# Computed longitudinal speed of sound, elastic constant C33 and bulk modulus across crystals of space group P-4

This table covers 9 crystals of space group P-4. Their longitudinal speed of sound, elastic constant C33 and bulk modulus come from PET-MAD-S 1.6 calculations run in UPET 0.3.1. These calculations say nothing about whether each crystal can be made, and some of them exist only on paper.

\begin{tabular}{lrrr}
\hline
crystal & longitudinal speed of sound (km/s) & C33 (GPa) & bulk modulus (GPa) \\
\hline
TlCuSeS & 3.7 & 76.10 & 62 \\
Ta3VS10 & 3.6 & 29.70 & 31 \\
Sc4AlGa3N8 & 7.6 & 208.05 & 163 \\
GaCuSeS & 4.7 & 95.83 & 70 \\
AlGa3In4N8 & 6.5 & 222.86 & 164 \\
Y4AlGa3N8 & 6.5 & 131.91 & 143 \\
AlCuSeS & 5.2 & 100.32 & 74 \\
Ta3VO10 & 4.3 & 139.24 & 59 \\
InCuSeS & 4.2 & 80.46 & 63 \\
\hline
\end{tabular}

Crystals with a higher longitudinal speed of sound mostly have a higher bulk modulus as well. Sc4AlGa3N8 and AlGa3In4N8 run against this tendency: Sc4AlGa3N8 has the higher longitudinal speed of sound (7.6 km/s against 6.5 km/s), yet its bulk modulus is lower, 163 GPa against 164 GPa. Split by whether they contain nitrogen, the crystals differ in mean bulk modulus: 157 GPa for those 3, 60 GPa for the others. In the series AlCuSeS 74 GPa, GaCuSeS 70 GPa, InCuSeS 63 GPa, TlCuSeS 62 GPa, one element moves down a group, and the bulk modulus falls at each step.